# Calculated distance to the site's neighbours and substitution energy of point defects in crystals that contain gold

Using Quantum ESPRESSO, the distance to the site's neighbours and substitution energy were calculated at the PBEsol level for 16 point defects in crystals that contain gold, and the values are summarised in the following table.

| crystal | crystal structure | defect | mean distance to neighbours (Å) | substitution energy (eV) |
|---|---|---|---|---|
| Hf2Au | I4/mmm | Zr-doped, −0.75% biaxial strain in the (001) plane, cell of 27 atoms | 3.070 | 0.043 |
| Mg5Au | R32 | Cu-doped, cell of 24 atoms | 3.015 | 1.424 |
| LaInAu | P-62m | Cu-doped, cell of 27 atoms | 2.917 | 0.955 |
| ScAu2 | I4/mmm | Mg-doped, cell of 27 atoms | 2.870 | 1.242 |
| Ag5Au | P-3m1 | Pd-doped, cell of 24 atoms | 2.853 | −0.201 |
| Au | I4/mmm | Zn-doped, +1.6% biaxial strain in the (001) plane, cell of 27 atoms | 2.848 | −0.487 |
| TiAu2 | I4/mmm | Nb-doped, cell of 27 atoms | 2.818 | 1.210 |
| AuPd | R-3m | Ag-doped, cell of 32 atoms | 2.808 | −0.066 |
| CuAu3 | P4/mmm | Cd-doped, cell of 32 atoms | 2.796 | −0.025 |
| AuPt3 | Cmmm | Ag-doped, cell of 32 atoms | 2.787 | −0.190 |
| Ti3Au | Pm-3n | Cu-doped, cell of 32 atoms | 2.787 | 1.367 |
| AuPt | R-3m | Ni-doped, cell of 32 atoms | 2.782 | 0.274 |
| NbAu3Te4 | P-43m | Cd-doped, cell of 32 atoms | 2.776 | 0.639 |
| AgAuF4 | I4/mcm | Pb-doped, cell of 24 atoms | 2.507 | −2.872 |
| LaAuO2 | P6_3/mmc | Pb-doped, cell of 32 atoms | 2.431 | 6.875 |
| CsAuTe | Pmma | As-doped, −2.4% biaxial strain in the (001) plane, cell of 24 atoms | 2.428 | 1.371 |

We find no evident correlation between the substitution energy and the distance to the site's neighbours across these crystals. At 6.875 eV, the substitution energy of Pb-doped LaAuO2 is the highest in the set. The lowest value, −2.872 eV, belongs to Pb-doped AgAuF4.

Defect energies refer to neutral defects and to atoms exchanged with the pure elements.